**Volume per atom, minimum direct gap and density of crystals that contain lanthanum**

The table lists the volume per atom, minimum direct gap and density of 20 crystals that contain lanthanum. All values were calculated with WC in SIESTA 5.4.2.

```
crystal    structure  volume per atom (Å³)  minimum direct gap (eV)  density (g/cm³)
CsLaCl4         R-3m                 32.57                    4.130              3.5
LaH2F         P6/mmm                 17.14                    2.284              3.9
LiLaO2      P6_3/mmc                 17.75                    3.310              4.2
KLaSe2          R-3m                 31.58                    2.512              4.4
LaVO4       I4_1/amd                 15.10                    2.987              4.7
NaLaSe2         R-3m                 27.96                    2.581              4.7
La2CrO6        I-42m                 15.62                    2.582              5.0
LaClO         P4/nmm                 19.06                    4.021              5.5
LaAsO4        I4_1/a                 13.29                    3.656              5.8
Sr2LaTaO6       Pmm2                 16.94                    2.606              5.8
LaYAl2O6        Imm2                 10.56                    4.064              5.9
Ba2LaVO6        C2/m                 14.96                    1.650              6.2
LaCuSO        P4/nmm                 16.40                    1.697              6.3
La4Y2O9         C2/m                 15.22                    3.962              6.4
LaGaO3          R-3c                 11.85                    3.594              7.2
LaTaO4          Cmmm                 14.65                    2.634              7.3
KLaHf2O6        Amm2                 13.68                    3.600              7.7
NaLaHf2O6      I-42m                 13.19                    3.966              7.7
LaTaO4          P2/c                 13.63                    4.098              7.8
LaLuO3          P3m1                 14.33                    4.301              8.4
```

- The density ranges from 3.5 g/cm³ for CsLaCl4 to 8.4 g/cm³ for LaLuO3.
- The table shows a tendency. The volume per atom mostly falls as the density grows.
- LaLuO3 and LaYAl2O6 go against this tendency. The density of LaLuO3 is higher, at 8.4 g/cm³ against 5.9 g/cm³. Yet its volume per atom is larger, at 14.33 Å³ against 10.56 Å³.
- The higher density of LaLuO3 comes from its heavier atoms. Their mean mass is 72.4 u, against 37.8 u for LaYAl2O6. This holds although LaLuO3 has the larger volume per atom. Density is the ratio of mean atomic mass to volume per atom.
- La4Y2O9 and LaAsO4 form another exception. La4Y2O9 has the higher density, at 6.4 g/cm³ against 5.8 g/cm³. Yet its volume per atom is larger, at 15.22 Å³ against 13.29 Å³.
- La4Y2O9 has more volume per atom than LaAsO4. One might expect it to be less dense. Yet its mean atomic mass is 58.5 u, while that of LaAsO4 is 46.3 u. Because density is mean atomic mass over volume per atom, the heavier atoms make La4Y2O9 denser.
- The mean density is 6.4 g/cm³ for the 16 crystals that contain oxygen. It is 4.1 g/cm³ for all other crystals.